### Lattice parameter a, density and density of states near the Fermi level in crystals of space group Pm-3m that contain oxygen

The lattice parameter a, density and density of states near the Fermi level of 11 crystals of space group Pm-3m that contain oxygen follow. They were calculated with VASP, using LAK. Unlike the other columns, the mean atomic mass follows from the formula.

| crystal | a (Å) | density (g/cm³) | mean atomic mass (u) | DOS within 0.2 eV of the Fermi level (states/eV per atom) |
|---|---|---|---|---|
| Yb3SnO | 4.76 | 10.10 | 130.8 | 0.035 |
| Lu3MgO | 4.73 | 8.89 | 113.0 | 0.513 |
| Ba3InO | 5.59 | 5.15 | 108.6 | 0.984 |
| Sr3InO | 5.27 | 4.48 | 78.7 | 0.776 |
| Y3MgO | 4.89 | 4.37 | 61.4 | 0.454 |
| Sc3InO | 4.50 | 4.83 | 53.1 | 0.722 |
| Ca3InO | 4.91 | 3.52 | 50.2 | 0.581 |
| Sc3GaO | 4.39 | 4.33 | 44.1 | 0.638 |
| Sc3AlO | 4.42 | 3.43 | 35.6 | 0.700 |
| Mg3SnO4 | 4.57 | 4.45 | 32.0 | 0.051 |
| Mg3CuO4 | 4.21 | 4.45 | 25.1 | 0.170 |

There is a positive tendency. Where the lattice parameter a is larger, the mean atomic mass is mostly higher too. Compare Sr3InO and Yb3SnO. The lattice parameter a of Sr3InO is larger: 5.27 Å against 4.76 Å. But its mean atomic mass is lower: 78.7 u against 130.8 u. For the 4 crystals that contain indium, the lattice parameter a averages 5.07 Å. The remaining crystals average 4.57 Å. The lattice parameter a increases step by step in Ca3InO 4.91 Å, Sr3InO 5.27 Å, Ba3InO 5.59 Å. Only one element changes, down the group.